### Crystals that contain silicon, bulk modulus, shear modulus and volume per atom

Table of bulk modulus, shear modulus and volume per atom, calculated with GFN1-xTB in tblite, covering 14 crystals that contain silicon.

```
crystal	bulk modulus (GPa)	shear modulus (GPa)	volume per atom (Å³)
Si8GeSn6C (Amm2)	79	17.2	23.3
Co6PdPtSi8 (R3)	157	53.7	12.4
SiGe2C5 (I-42m)	230	153.3	10.1
SiGe (P6_3mc)	77	36.6	23.1
Si3PbC4 (P-43m)	180	111.0	12.4
SiGe5C2 (P-42m)	97	45.9	18.1
Ti3SiC4 (P-43m)	173	43.1	11.6
GeSiC2 (P4/mmm)	205	154.1	9.9
HfSi4GeN8 (I-4)	172	60.8	11.3
Si5Sn (P2_1/m)	82	38.9	23.3
Si2Sn (Cm)	75	31.0	24.8
SiSn4 (R-3m)	58	7.0	31.4
Co3PdSi4 (Pm)	162	65.5	13.2
Si4Ge6SnPb (C222)	69	29.7	25.1
```

In crystals whose bulk modulus is higher, the shear modulus is mostly higher. Si8GeSn6C goes against this: its bulk modulus is higher than that of Si2Sn (79 GPa against 75 GPa), yet its shear modulus of 17.2 GPa is lower than the 31.0 GPa of Si2Sn. GeSiC2 has the highest shear modulus, at 154.1 GPa. SiSn4 has the lowest, at 7.0 GPa. Averaged over the 5 crystals that contain tin, the shear modulus is 24.8 GPa. The remaining crystals average 80.4 GPa.